## Bulk modulus, Young's modulus, lattice parameter b and lattice parameter a of crystals of space group P2/m that contain iodine: calculated values

For 6 crystals of space group P2/m that contain iodine, the bulk modulus, Young's modulus, lattice parameter b and lattice parameter a were calculated with PBE+D3(BJ) using VASP, and the values are given below.

```json
[
  {"crystal": "MnPbI2Cl2", "bulk modulus (GPa)": 17.8, "Young's modulus (GPa)": 23, "b (Å)": 4.0274, "a (Å)": 6.4044},
  {"crystal": "MgZnI4", "bulk modulus (GPa)": 19.2, "Young's modulus (GPa)": 27, "b (Å)": 4.0695, "a (Å)": 6.7631},
  {"crystal": "ScAgI4", "bulk modulus (GPa)": 16.8, "Young's modulus (GPa)": 20, "b (Å)": 4.1418, "a (Å)": 6.7138},
  {"crystal": "InAgI4", "bulk modulus (GPa)": 17.5, "Young's modulus (GPa)": 22, "b (Å)": 4.2372, "a (Å)": 6.7115},
  {"crystal": "LaYGeI2", "bulk modulus (GPa)": 26.2, "Young's modulus (GPa)": 39, "b (Å)": 4.3170, "a (Å)": 7.4751},
  {"crystal": "SnPb3I8", "bulk modulus (GPa)": 13.4, "Young's modulus (GPa)": 17, "b (Å)": 4.5315, "a (Å)": 7.5220}
]
```

A tendency is seen for the lattice parameter a to rise with the lattice parameter b: a larger lattice parameter b mostly goes with a larger lattice parameter a. Against the trend, a larger lattice parameter b is found for InAgI4 than for MgZnI4 (4.2372 Å and 4.0695 Å), whereas the lattice parameter a of InAgI4 is smaller: 6.7115 Å, compared with 6.7631 Å. The smallest lattice parameter a was calculated for MnPbI2Cl2 and the largest for SnPb3I8, with values of 6.4044 Å and 7.5220 Å respectively.